Calculated values of the lattice parameter a and density for 7 crystals with the rock-salt structure that contain arsenic are summarized below. The calculations used revTPSS as implemented in VASP 6.6.1.

```
crystal   a (Å)  density (g/cm³)
AlAs     5.2501              4.7
YAs      5.7963              5.6
BAs      4.5674              6.0
LaAs     6.1590              6.1
AsTe     5.8731              6.6
SnAs     5.7257              6.9
InAs     5.6632              6.9
```

The data give no clear sign that the density depends on the lattice parameter a.